## The maximum atomic spin moment and maximum gap near the Fermi level of point defects in crystals that contain antimony

For this comparison I took 9 point defects in crystals that contain antimony and calculated their maximum atomic spin moment and maximum gap near the Fermi level with LAK, using VASP 6.6.1. I used crystal structures that had already been relaxed with PBEsol.

```
crystal,crystal structure,defect,max. spin moment of an atom (μB),max. gap near the Fermi level (eV)
BiSbSe3,–,"Ti-doped, sheet, cell of 20 atoms",0.86,0.4
Sr2AlSbO6,Fm-3m,"Sb vacancy, cell of 39 atoms",0.49,3.6
Sb2S2IBr,–,"25% Se, sheet",0.21,1.9
Al4Sb3P,P-43m,"Sb interstitial, cell of 33 atoms",0.20,0.4
BiSbTe2Se,–,"Si-doped, sheet, cell of 20 atoms",0.18,0.2
Al4SbAs2P,Pm,"As interstitial, cell of 33 atoms",0.18,0.7
Al3SbAs2,I-4m2,"Ge-doped, cell of 30 atoms",0.14,1.1
BiSbTe2S,–,"12.5% P, sheet",0.10,1.0
AlSb,zinc blende,"Sb vacancy, cell of 31 atoms",0.06,0.6
```

In this table I find no clear connection between the maximum atomic spin moment and the maximum gap near the Fermi level.